We begin with a table of 18 crystals of space group P3m1, giving the minimum direct gap and mean nearest-neighbour distance of each as calculated with PBEsol in the program VASP.

| crystal | minimum direct gap (eV) | mean nearest-neighbour distance (Å) |
|---|---|---|
| TiSi3O8 | 4.40 | 1.630 |
| ZrZnN2 | 2.65 | 2.027 |
| ZnSiCS | 2.17 | 2.032 |
| ZrHfTiO6 | 2.02 | 2.105 |
| Mg5PbS6 | 1.66 | 2.475 |
| Zn4SeS3 | 1.56 | 2.334 |
| AuSbO2 | 1.39 | 2.129 |
| SiGe2PbO8 | 1.24 | 1.700 |
| B2SbP | 1.15 | 2.035 |
| Zn3CdTe4 | 0.89 | 2.651 |
| MgZn2Pb3Te6 | 0.84 | 2.833 |
| Al5BP6 | 0.79 | 2.266 |
| Zn5SnS6 | 0.75 | 2.349 |
| HfC | 0.68 | 2.145 |
| SrZn2AsP | 0.54 | 2.592 |
| Zn5Hg3SeS7 | 0.27 | 2.372 |
| MgBeHg2Te4 | 0.24 | 2.669 |
| Zn2CdTeS2 | 0.22 | 2.430 |

The mean nearest-neighbour distance is largest for MgZn2Pb3Te6 (2.833 Å) and smallest for TiSi3O8 (1.630 Å). As a general tendency, where the minimum direct gap is larger, the mean nearest-neighbour distance is smaller. Compare Mg5PbS6 with HfC. The minimum direct gap of Mg5PbS6 is larger (1.66 eV against 0.68 eV), while its mean nearest-neighbour distance is larger (2.475 Å against 2.145 Å). Calculations of this sort leave open whether all of these crystals can be made. Some of them exist only on paper.